Computed Poisson's ratio, volume per atom, elastic constant C12 and transverse speed of sound for crystals that contain lead

For each of 15 crystals that contain lead, the table gives the Poisson's ratio, volume per atom, elastic constant C12 and transverse speed of sound, computed with PBE using the unnamed code.

```
crystal               Poisson's ratio  volume per atom (Å³)  C12 (GPa)  transverse speed of sound (km/s)
Pb3Te2S (P-3m1)                 0.255                 32.43         23                              1.79
Sn2PbTe2Se (P3m1)               0.342                 32.08         21                              1.28
MgPb2Te2Se (P-3m1)              0.276                 30.66         27                              1.82
InPb (R-3m)                     0.400                 29.98         31                              0.95
SnPb6Se7 (I4/mmm)               0.255                 29.76         47                              1.90
Cd2PbSe2S (P-3m1)               0.316                 24.57         43                              1.87
WPb2 (P6_422)                   0.351                 22.77         63                              1.45
LiPb (CsCl type)                0.341                 22.71         27                              1.22
InPt5Pb (P4/mmm)                0.353                 18.60        138                              1.73
ZrTiPb2O6 (I4mm)                0.288                 14.57         54                              1.76
Ba2TiPbO6 (Fm-3m)               0.252                 14.53         79                              3.29
ZrTi2Pb3O9 (P4mm)               0.272                 14.45         77                              2.08
SrSn2PbO6 (P4/mmm)              0.257                 13.94         83                              3.34
CaSn2PbO6 (P4/mmm)              0.269                 13.71         84                              3.38
Sr2MgNb2PbO9 (P-3m1)            0.267                 13.25         86                              3.49
```

Pb3Te2S has the largest volume per atom in the table, 32.43 Å³, and Sr2MgNb2PbO9 the smallest volume per atom, 13.25 Å³. The volume per atom and the elastic constant C12 pull in opposite directions for most of these crystals, a larger volume per atom generally coming with a lower elastic constant C12. The trend is not without exceptions. The volume per atom of SnPb6Se7 is larger than that of LiPb, 29.76 Å³ compared with 22.71 Å³, but the elastic constant C12 of SnPb6Se7 is higher: 47 GPa against 27 GPa. If the table is split in two, the 6 crystals that contain oxygen average 14.07 Å³ in volume per atom, while the remaining ones average 27.06 Å³.